**Calculated maximum gap near the Fermi level, maximum shift of a host atom and outward shift of the neighbours of point defects in crystals that contain mercury**

The maximum gap near the Fermi level, maximum shift of a host atom and outward shift of the neighbours of 12 point defects in crystals that contain mercury are listed in the table below. All values were calculated with PBEsol in VASP.

\begin{tabular}{lrrrrr}
\hline
crystal & crystal structure & defect & max. gap near the Fermi level (eV) & max. shift of a host atom (Å) & mean outward shift of neighbours (Å) \\
\hline
MgZn3HgS5 & R3m & Hg-on-Zn antisite (site 1 of 3), cell of 30 atoms & 0.85 & 0.2 & 0.2 \\
HgSe & P3\_121 & Hg vacancy, cell of 23 atoms & 0.62 & 0.3 & 0.1 \\
Ga2HgSe4 & I-4 & Se-on-Hg antisite, cell of 35 atoms & 0.83 & 0.2 & 0.0 \\
Zn2CdHgS4 & P3m1 & S vacancy (next to 4 Zn), cell of 31 atoms & 1.03 & 0.6 & -0.1 \\
Cd5HgS6 & Pm & Cd vacancy (site 3 of 5), cell of 23 atoms & 0.87 & 0.2 & -0.1 \\
Zn5HgSe6 & Pm & Zn vacancy (site 1 of 5), cell of 23 atoms & 0.80 & 0.2 & -0.1 \\
Zn3HgS4 & P3m1 & S vacancy (site 6 of 8), cell of 47 atoms & 0.85 & 0.6 & -0.2 \\
CdHgS2 & Cm & S vacancy (next to 1 Cd and 3 Hg), −2.4\% biaxial strain in the (10-10) plane, cell of 31 atoms & 1.18 & 0.7 & -0.3 \\
MgHgTe2 & R3m & Mg vacancy, cell of 27 atoms & 0.33 & 0.3 & -0.3 \\
Mg2CdHgTe4 & Cm & Hg vacancy, cell of 31 atoms & 1.09 & 0.3 & -0.3 \\
HgCdTe2 & P3m1 & Te vacancy (next to 1 Cd and 3 Hg), cell of 35 atoms & 0.29 & 0.9 & -0.4 \\
HgZnTe2 & R3m & Te vacancy (next to 3 Hg and 1 Zn), +2.4\% biaxial strain in the (0001) plane, cell of 27 atoms & 0.58 & 0.9 & -0.5 \\
\hline
\end{tabular}

When the crystals are compared by maximum gap near the Fermi level, no consistent pattern in the outward shift of the neighbours emerges. The largest maximum gap near the Fermi level in the table is found for the S vacancy in CdHgS2 (1.18 eV), and the smallest maximum gap near the Fermi level for the Te vacancy in HgCdTe2 (0.29 eV). For the remaining crystals the mean maximum gap near the Fermi level is 0.65 eV, whereas for the 5 crystals that contain sulfur it is 0.96 eV.